This table holds the calculated volume per atom, density and formation energy of 9 crystals of three elements. The calculations were done in CP2K at the PBE level. Unlike the other columns, the mean atomic mass is simply worked out from the formula.

```
crystal            volume per atom (Å³)  density (g/cm³)  formation energy (eV/atom)  mean atomic mass (u)
Cs6Br4O (R-3c)                   46.871              3.6                       −1.67                   103
Ti4SiGe3 (Cm)                    17.476              5.2                       −0.44                    55
YSbSe3 (Immm)                    27.700              5.4                       −0.80                    90
SrSnO3 (Pnma)                    14.113              6.0                       −2.09                    51
ZnSnN2 (P3m1)                    14.259              6.2                        0.22                    53
HfWO5 (Amm2)                     14.135              7.4                       −2.68                    63
Ca2Sn3Pb3 (P-4m2)                29.294              7.5                       −0.36                   132
TiMoGe2 (P4mm)                   15.948              7.5                       −0.25                    72
TaSiGe (Cm)                      15.686              9.9                       −0.24                    94
```

In most cases, the crystal with the larger volume per atom also has the higher mean atomic mass. Ti4SiGe3 and TaSiGe go against this tendency. With a volume per atom of 17.476 Å³, Ti4SiGe3 is above TaSiGe (15.686 Å³), while the mean atomic mass of Ti4SiGe3, 55 u, is lower than that of TaSiGe, 94 u. The largest volume per atom in the table belongs to Cs6Br4O, with 46.871 Å³, and the smallest to SrSnO3, with 14.113 Å³.